This table covers 11 crystals of the ReO3 type. The columns give density and volume per atom, calculated with PBEsol in the unnamed plane-wave code. No calculation is needed for the mean atomic mass. The formula gives it.

| crystal | density (g/cm³) | volume per atom (Å³) | mean atomic mass (u) |
|---|---|---|---|
| ScF3 | 2.60 | 16.2 | 25.5 |
| TaF3 | 5.82 | 17.0 | 59.5 |
| CoCl3 | 2.89 | 23.7 | 41.3 |
| WS3 | 4.65 | 25.0 | 70.0 |
| WSe3 | 5.97 | 29.3 | 105.2 |
| InCl3 | 2.89 | 31.8 | 55.3 |
| MnBr3 | 3.39 | 36.1 | 73.7 |
| WTe3 | 6.33 | 37.2 | 141.7 |
| LaBr3 | 3.22 | 48.9 | 94.7 |
| LuI3 | 4.62 | 49.9 | 138.9 |
| In3Bi | 4.14 | 55.4 | 138.4 |

- The density is highest for WTe3 (6.33 g/cm³) and lowest for ScF3 (2.60 g/cm³).
- Sorted by mean atomic mass, the crystals show a mostly rising density. A crystal with a higher mean atomic mass usually has a higher density.
- LaBr3 and TaF3 break the trend. The mean atomic mass is higher for LaBr3 (94.7 u) than for TaF3 (59.5 u). The density is lower for LaBr3 (3.22 g/cm³) than for TaF3 (5.82 g/cm³).
- LaBr3 is less dense than TaF3 although its atoms are heavier. They take up more room (48.9 Å³ per atom against 17.0 Å³). That is the whole reason, since density is mean atomic mass over volume per atom.
- Series with one element moving down a group: WS3 4.65 g/cm³, WSe3 5.97 g/cm³, WTe3 6.33 g/cm³. The density rises at each step.
- For the 3 crystals that contain tungsten, the density averages 5.65 g/cm³. For the remaining crystals it averages 3.70 g/cm³.